This table covers 10 silicon vacancies in crystals that contain tin. The columns give maximum shift of a host atom, outward shift of the neighbours and defect formation energy, calculated with PET-OMat-S using UPET 0.3.1.

| crystal | crystal structure | defect | max. shift of a host atom (Å) | mean outward shift of neighbours (Å) | defect formation energy (eV) |
|---|---|---|---|---|---|
| Si3GeSn2N8 | Pm | Si vacancy (site 2 of 3), cell of 27 atoms | 0.434 | 0.267 | 9.126 |
| Si2Ge3SnN8 | Pm | Si vacancy (site 1 of 2), cell of 27 atoms | 0.262 | 0.069 | 10.894 |
| Si3Ge4Sn | P3m1 | Si vacancy (site 1 of 6), cell of 47 atoms | 0.249 | -0.166 | 2.481 |
| Si5Sn | P3m1 | Si vacancy (site 2 of 5), cell of 23 atoms | 0.539 | -0.189 | 3.292 |
| SiSn | zinc blende | Si vacancy, cell of 31 atoms | 0.279 | -0.279 | 1.838 |
| Si14GeSn | Amm2 | Si vacancy (site 1 of 7), cell of 31 atoms | 1.139 | -0.330 | 2.483 |
| Si13Sn | R3m | Si vacancy (site 12 of 13), cell of 41 atoms | 0.798 | -0.367 | 3.631 |
| Si3Sn | P-4m2 | Si vacancy (next to 4 Si), cell of 31 atoms | 0.437 | -0.386 | 2.772 |
| Si7Sn | Cmm2 | Si vacancy (site 2 of 5), cell of 23 atoms | 1.954 | -0.426 | 2.281 |
| Si10GeSn | Cm | Si vacancy (site 7 of 10), cell of 23 atoms | 2.375 | -0.594 | 1.831 |

The outward shift of the neighbours and the maximum shift of a host atom tend to move in opposite directions. One exception involves the Si vacancy in Si3GeSn2N8 and the Si vacancy in Si3Ge4Sn. Of the two, the Si vacancy in Si3GeSn2N8 has the larger outward shift of the neighbours, 0.267 Å to -0.166 Å. Its maximum shift of a host atom, at 0.434 Å, is larger than the 0.249 Å of the Si vacancy in Si3Ge4Sn. The largest maximum shift of a host atom belongs to the Si vacancy in Si10GeSn. The smallest belongs to the Si vacancy in Si3Ge4Sn.

Defects here are neutral. Atoms added or removed are exchanged with the pure elements.